Calculated minimum direct gaps of crystals that contain sodium

For 12 crystals that contain sodium, the table gives the minimum direct gaps as calculated with r2SCAN in VASP 6.6.1. All structures used here had previously been relaxed with LDA. No calculation is needed for the mean atomic mass, which follows from the formula.

```json
[
  {"crystal": "Na2H2SO (Pm)", "minimum direct gap (eV)": 4.06, "mean atomic mass (u)": 16.0},
  {"crystal": "Na2CdSe2O6 (R-3m)", "minimum direct gap (eV)": 4.40, "mean atomic mass (u)": 37.5},
  {"crystal": "Na2S (antifluorite)", "minimum direct gap (eV)": 3.32, "mean atomic mass (u)": 26.0},
  {"crystal": "NaBrF (I4/mmm)", "minimum direct gap (eV)": 1.45, "mean atomic mass (u)": 40.6},
  {"crystal": "NaLuS2 (R-3m)", "minimum direct gap (eV)": 3.68, "mean atomic mass (u)": 65.5},
  {"crystal": "Na2H2SeO (Pm)", "minimum direct gap (eV)": 3.32, "mean atomic mass (u)": 23.8},
  {"crystal": "NaSnP (P6_3mc)", "minimum direct gap (eV)": 1.90, "mean atomic mass (u)": 57.6},
  {"crystal": "NaLaTi2O6 (Pmm2)", "minimum direct gap (eV)": 2.68, "mean atomic mass (u)": 35.4},
  {"crystal": "Na4BrCl3 (Pmmm)", "minimum direct gap (eV)": 4.52, "mean atomic mass (u)": 34.8},
  {"crystal": "NaLaZr2O6 (Cm)", "minimum direct gap (eV)": 4.18, "mean atomic mass (u)": 44.0},
  {"crystal": "NaLaZr2O6 (Fm-3m)", "minimum direct gap (eV)": 3.31, "mean atomic mass (u)": 44.0},
  {"crystal": "NaLaZr2O6 (Amm2)", "minimum direct gap (eV)": 4.21, "mean atomic mass (u)": 44.0}
]
```

No crystal in the table exceeds the minimum direct gap of Na4BrCl3 (4.52 eV), and none falls below that of NaBrF (1.45 eV). Across these crystals, the mean atomic mass gives no clear indication of the minimum direct gap. The mean atomic mass hardly separates NaLaTi2O6 from Na4BrCl3, at 35.4 u and 34.8 u, while the minimum direct gap does, at 2.68 eV and 4.52 eV.